This data set lists the density and volume per atom of 14 crystals of space group P-6m2, all calculated with PBEsol in GPAW 26.7.0.

| crystal | density (g/cm³) | volume per atom (Å³) |
|---|---|---|
| TaMo3N4 | 10.88 | 10.0 |
| W3MoN4 | 14.57 | 10.0 |
| Mn2CoPdGe2 | 8.97 | 13.0 |
| VRuGe | 9.01 | 13.8 |
| Ru4GeSn | 11.22 | 14.7 |
| Zr6AlSiC4 | 5.93 | 15.2 |
| ZrTiInC | 6.80 | 16.2 |
| Mn2AlAs3 | 6.05 | 16.5 |
| Ga4Ag | 7.37 | 17.4 |
| Sc2BeP2S | 2.59 | 20.6 |
| La2AgPtGe2 | 8.97 | 22.4 |
| CaLiSn | 3.78 | 24.3 |
| Na6GeS | 2.00 | 25.2 |
| BaCdPt | 8.80 | 28.0 |

The density ranges from 2.00 g/cm³ for Na6GeS to 14.57 g/cm³ for W3MoN4. The density and the volume per atom tend to run in opposite directions here: a higher density usually comes with a smaller volume per atom. Not every pair follows the trend. La2AgPtGe2, whose density is higher than that of Zr6AlSiC4 (8.97 g/cm³ versus 5.93 g/cm³), has a volume per atom of 22.4 Å³, which is larger than the 15.2 Å³ found for Zr6AlSiC4. Although the atoms of La2AgPtGe2 take up more room, La2AgPtGe2 has the higher density. This is because its mean atomic mass, 121.0 u, is higher than the 54.2 u of Zr6AlSiC4. Another case is BaCdPt, whose density of 8.80 g/cm³ is higher than the 2.59 g/cm³ of Sc2BeP2S, while its volume per atom, 28.0 Å³, is larger than the 20.6 Å³ of Sc2BeP2S. The heavier atoms of BaCdPt account for its higher density. At 148.3 u on average against 32.2 u for Sc2BeP2S, they outweigh the effect of the larger volume per atom in BaCdPt. Mn2CoPdGe2 and BaCdPt are a useful pair to compare. Their density is nearly equal, 8.97 g/cm³ and 8.80 g/cm³, while the volume per atom differs clearly, 13.0 Å³ and 28.0 Å³.